What follows is a table of density, formation energy and mean nearest-neighbour distance for 14 crystals that contain selenium, computed with UPET at the PET-MAD-S 1.6 level. Unlike the other columns, the mean atomic mass is not calculated in these runs. It is derived from the formula alone.

```json
[
  {"crystal": "Pb4Se3S", "structure": "Imma", "density (g/cm³)": 7.9, "mean atomic mass (u)": 137.22, "formation energy (eV/atom)": -0.6858, "mean nearest-neighbour distance (Å)": 3.0294},
  {"crystal": "Al2TeSe", "structure": "P4/mmm", "density (g/cm³)": 5.2, "mean atomic mass (u)": 65.13, "formation energy (eV/atom)": 0.0839, "mean nearest-neighbour distance (Å)": 2.9554},
  {"crystal": "Sn2Sb2Te4Se", "structure": "Cm", "density (g/cm³)": 5.9, "mean atomic mass (u)": 118.92, "formation energy (eV/atom)": -0.1971, "mean nearest-neighbour distance (Å)": 2.8947},
  {"crystal": "In2Se3", "structure": "R-3m", "density (g/cm³)": 6.2, "mean atomic mass (u)": 93.31, "formation energy (eV/atom)": -0.0592, "mean nearest-neighbour distance (Å)": 2.8053},
  {"crystal": "Lu4Se3S", "structure": "Pm-3m", "density (g/cm³)": 9.4, "mean atomic mass (u)": 121.11, "formation energy (eV/atom)": -1.8926, "mean nearest-neighbour distance (Å)": 2.7799},
  {"crystal": "SrLi4Se2I2", "structure": "P4/mmm", "density (g/cm³)": 3.4, "mean atomic mass (u)": 58.57, "formation energy (eV/atom)": -1.5684, "mean nearest-neighbour distance (Å)": 2.7036},
  {"crystal": "HgCdSe2", "structure": "P-4m2", "density (g/cm³)": 6.7, "mean atomic mass (u)": 117.74, "formation energy (eV/atom)": -0.5098, "mean nearest-neighbour distance (Å)": 2.6652},
  {"crystal": "Ta4SeS", "structure": "P4mm", "density (g/cm³)": 12.6, "mean atomic mass (u)": 139.14, "formation energy (eV/atom)": -0.6214, "mean nearest-neighbour distance (Å)": 2.6500},
  {"crystal": "Hf3SnSe8", "structure": "C2/m", "density (g/cm³)": 7.0, "mean atomic mass (u)": 107.16, "formation energy (eV/atom)": -1.1135, "mean nearest-neighbour distance (Å)": 2.6278},
  {"crystal": "In2CdSe4", "structure": "I-42m", "density (g/cm³)": 5.4, "mean atomic mass (u)": 93.99, "formation energy (eV/atom)": -0.7338, "mean nearest-neighbour distance (Å)": 2.6181},
  {"crystal": "Ta2Se5", "structure": "Cmmm", "density (g/cm³)": 6.3, "mean atomic mass (u)": 108.11, "formation energy (eV/atom)": -0.5066, "mean nearest-neighbour distance (Å)": 2.4888},
  {"crystal": "Mg3Zn2CdSe3S3", "structure": "Cm", "density (g/cm³)": 3.8, "mean atomic mass (u)": 54.10, "formation energy (eV/atom)": -1.1959, "mean nearest-neighbour distance (Å)": 2.4444},
  {"crystal": "In4Cu4Se7S", "structure": "Imm2", "density (g/cm³)": 5.6, "mean atomic mass (u)": 81.15, "formation energy (eV/atom)": -0.5639, "mean nearest-neighbour distance (Å)": 2.4305},
  {"crystal": "Tl8Te2SeC4S", "structure": "R3m", "density (g/cm³)": 8.4, "mean atomic mass (u)": 128.08, "formation energy (eV/atom)": 0.7257, "mean nearest-neighbour distance (Å)": 2.4101}
]
```

There is no evident connection between the mean atomic mass and the formation energy of the crystals listed here. Of all entries, Tl8Te2SeC4S has the highest formation energy, at 0.7257 eV/atom, while Lu4Se3S has the lowest formation energy, at -1.8926 eV/atom. Averaged over the 3 crystals that contain tellurium, the formation energy is 0.2042 eV/atom. For the remaining crystals the mean is -0.8592 eV/atom.